Surface energy and mean nearest-neighbour distance: calculated values for films that contain gold

For 10 films that contain gold, the surface energy and mean nearest-neighbour distance were calculated with SevenNet-l3i5 in SevenNet 0.13.0. The results are listed in the table below.

```
crystal            crystal structure    film  surface energy (J/m²)  mean nearest-neighbour distance (Å)
CsNaAu2(110)                  P4/mmm   5.6 Å                    0.1                               3.0828
LiAuSn(11-20)               P6_3/mmc   9.5 Å                    0.4                               2.7759
Li4Mg2GaAu(11-20)                R3m   4.6 Å                    0.5                               2.6947
CuAu3Sn4(100)                   C2/m  10.8 Å                    0.6                               2.6921
Ga2InAu2(0001)              P6_3/mmc  19.3 Å                    0.6                               2.6734
ZnAu(10-10)                NiAs type  10.5 Å                    0.5                               2.6581
Cu2AuSn(100)                    Ama2   4.4 Å                    0.7                               2.6082
CoAuAs2(11-20)                 P-3m1   5.8 Å                    0.8                               2.4012
CoAuSi2(100)                  Pmn2_1   5.3 Å                    1.1                               2.2673
Au2O3(010)                      Fdd2  12.8 Å                    0.8                               1.9957
```

CoAuSi2(100) has the highest surface energy in the table (1.1 J/m²). The lowest surface energy is found for CsNaAu2(110) (0.1 J/m²). As a rule, a higher surface energy goes with a smaller mean nearest-neighbour distance, though not in every case. CuAu3Sn4(100) and ZnAu(10-10) run against this tendency. Although the surface energy of CuAu3Sn4(100) is higher, 0.6 J/m² as against 0.5 J/m², its mean nearest-neighbour distance (2.6921 Å) is larger than that of ZnAu(10-10) (2.6581 Å).